### Table: minimum direct gaps of crystals that contain carbon

This table holds the calculated minimum direct gaps of 12 crystals that contain carbon. The calculations were done in ABINIT 10.8.3 at the PW91 level. The structures used here come from an earlier relaxation with PBE. The column with the mean atomic mass needs no calculation, since the formula alone determines it.

```
crystal            minimum direct gap (eV)  mean atomic mass (u)
SiC (wurtzite)                         4.0                 20.05
SnCO4 (C2)                             2.3                 32.45
VTlC2 (R3m)                            0.6                 69.84
Si7SnC8 (P3m1)                         2.3                 25.71
SiC (P6_3mc)                           3.2                 20.05
SiC (zinc blende)                      4.6                 20.05
Si7PbC8 (P3m1)                         0.8                 31.24
VAlC2 (R3m)                            1.5                 25.49
VInC2 (R3m)                            1.2                 47.45
VGaC2 (R3m)                            1.4                 36.17
SiC (P3m1)                             2.9                 20.05
SiCO4 (C2)                             4.8                 17.35
```

The mean atomic mass and the minimum direct gap tend to move in opposite directions: where the mean atomic mass is higher, the minimum direct gap is usually smaller. An exception: VGaC2 has a mean atomic mass of 36.17 u and Si7PbC8 one of 31.24 u, so the mean atomic mass of VGaC2 is higher. Even so, the minimum direct gap of VGaC2 (1.4 eV) is larger than that of Si7PbC8 (0.8 eV). The minimum direct gap is largest for SiCO4 (4.8 eV) and smallest for VTlC2 (0.6 eV). If you take only the 4 crystals that contain vanadium, the mean minimum direct gap is 1.2 eV, compared with 3.1 eV for the rest.